The following table holds calculated mean nearest-neighbour distance, density of states near the Fermi level, formation energy and density for 10 crystals that contain sulfur. We run all calculations with rVV10 in the unnamed code.

```
crystal     structure  mean nearest-neighbour distance (Å)  DOS within 0.2 eV of the Fermi level (states/eV per atom)  formation energy (eV/atom)  density (g/cm³)
TiSnS4           P2/m                                 2.50                                                        0.2                     −0.9003             3.75
Ti2MoSe2S4       P3m1                                 2.47                                                        0.3                     −1.0633             4.40
MoSnS4           P2/m                                 2.47                                                        0.4                     −0.5377             4.41
ZrSnTe2S2       P-6m2                                 2.83                                                        0.4                     −0.4577             5.41
TaWMoS6            Cm                                 2.44                                                        0.3                     −1.0083             6.37
HfWS4           P-6m2                                 2.51                                                        0.2                     −1.1117             6.64
ZrWTe3S          P3m1                                 2.76                                                        0.5                     −0.4241             7.27
PtMoTe2S2        P3m1                                 2.57                                                        0.6                     −0.2129             7.51
HfWTe2S2         P3m1                                 2.63                                                        0.4                     −0.6593             7.81
Hg2SeS         P4/mmm                                 2.86                                                        0.5                     −0.0592             9.03
```

The formation energy ranges from −1.1117 eV/atom for HfWS4 to −0.0592 eV/atom for Hg2SeS. The table shows a tendency for density of states near the Fermi level and formation energy to rise together. Compare Ti2MoSe2S4 with TiSnS4: Ti2MoSe2S4 has the higher density of states near the Fermi level, 0.3 states/eV per atom against 0.2 states/eV per atom, while its formation energy of −1.0633 eV/atom is lower than the −0.9003 eV/atom of TiSnS4. A mean formation energy of −0.4385 eV/atom holds for the 4 crystals that contain tellurium, against −0.7801 eV/atom for the remaining ones.

Keep in mind that the calculations do not tell us which of these crystals can be made. Some of them exist only on paper.